For 10 crystals of space group P-6m2 that contain selenium, the table gives the densities of states near the Fermi level as calculated with r2SCAN in GPAW. Before these calculations, the structures were relaxed with PBE+D3(BJ). Unlike the other columns, the mean atomic mass is fixed by the formula alone.

```
crystal    DOS within 0.2 eV of the Fermi level (states/eV per atom)  mean atomic mass (u)
MoSnSe4                                                         0.23                  88.4
HfTeSe                                                          0.24                 128.4
ReMoSe2S2                                                       0.33                  84.0
SnSeS                                                           0.36                  76.6
NbWSe2S2                                                        0.43                  83.1
ReMoSe4                                                         0.53                  99.7
TaBiSe4                                                         0.70                 117.6
NbBiSe4                                                         0.81                 103.0
ReSeS                                                           0.83                  99.1
NbSeS                                                           0.87                  68.0
```

In this table, the mean atomic mass and the density of states near the Fermi level show no clear connection. Although the mean atomic mass of ReMoSe4 (99.7 u) is close to that of ReSeS (99.1 u), their density of states near the Fermi level differs clearly: 0.53 states/eV per atom against 0.83 states/eV per atom.